Calculated effective electron mass, elastic constant C33 and formation energy of crystals of space group I-42m

Calculations with PBEsol in VASP 6.6.1 gave the effective electron mass, elastic constant C33 and formation energy of 10 crystals of space group I-42m. The table shows the results.

| crystal | electron mass (mₑ) | C33 (GPa) | formation energy (eV/atom) |
|---|---|---|---|
| Cs2HgSnTe4 | 0.294 | 41 | -0.57 |
| LiAg2PS4 | 0.286 | 71 | -0.44 |
| AlGaAg2S4 | 0.173 | 104 | -0.61 |
| Na2BeSnSe4 | 0.172 | 67 | -0.68 |
| Mg2AlAgSe4 | 0.158 | 64 | -0.90 |
| Mg2GaAgSe4 | 0.134 | 63 | -0.81 |
| Mg2InAgSe4 | 0.122 | 58 | -0.79 |
| CaCu2SnSe4 | 0.080 | 56 | -0.61 |
| AlCd2AgTe4 | 0.079 | 57 | -0.34 |
| Zn2AlAuTe4 | 0.064 | 72 | -0.32 |

AlGaAg2S4 has the highest elastic constant C33 in the table, 104 GPa. Cs2HgSnTe4 has the lowest, 41 GPa. Knowing the elastic constant C33 of a crystal here says little about its formation energy. The 3 crystals that contain tin have a mean elastic constant C33 of 55 GPa. The others have a mean of 70 GPa. With 58 GPa and 57 GPa, Mg2InAgSe4 and AlCd2AgTe4 hardly differ in elastic constant C33. In formation energy they clearly do, with -0.79 eV/atom and -0.34 eV/atom. In the series Mg2AlAgSe4 64 GPa, Mg2GaAgSe4 63 GPa, Mg2InAgSe4 58 GPa, one element moves down its group. The elastic constant C33 decreases with each step.